The table lists 6 crystals of space group R3 with their mean nearest-neighbour distance, minimum direct gap and lattice parameter c. We calculated these values with r2SCAN+D3(BJ), using GPAW 26.7.0. The mean atomic mass follows from the composition. It is not an output of the calculations.

| crystal | mean nearest-neighbour distance (Å) | minimum direct gap (eV) | mean atomic mass (u) | c (Å) |
|---|---|---|---|---|
| ScAlCl6 | 2.3487 | 4.3 | 35.58 | 17.31 |
| CdGeBr6 | 2.5308 | 1.8 | 83.06 | 18.35 |
| Hf3SeS5 | 2.5525 | 1.8 | 86.08 | 17.78 |
| Hf3Se5S | 2.6088 | 1.6 | 106.93 | 18.42 |
| SnPbI6 | 2.9312 | 1.0 | 135.91 | 20.14 |
| InBN2 | 1.6260 | 0.4 | 38.41 | 19.41 |

The mean nearest-neighbour distance spans from 1.6260 Å for InBN2 to 2.9312 Å for SnPbI6. A higher mean atomic mass usually goes with a larger mean nearest-neighbour distance in this set. The trend does not hold for InBN2 and ScAlCl6. InBN2 has a mean atomic mass of 38.41 u, which is higher than the 35.58 u of ScAlCl6. Its mean nearest-neighbour distance of 1.6260 Å is still smaller than the 2.3487 Å of ScAlCl6.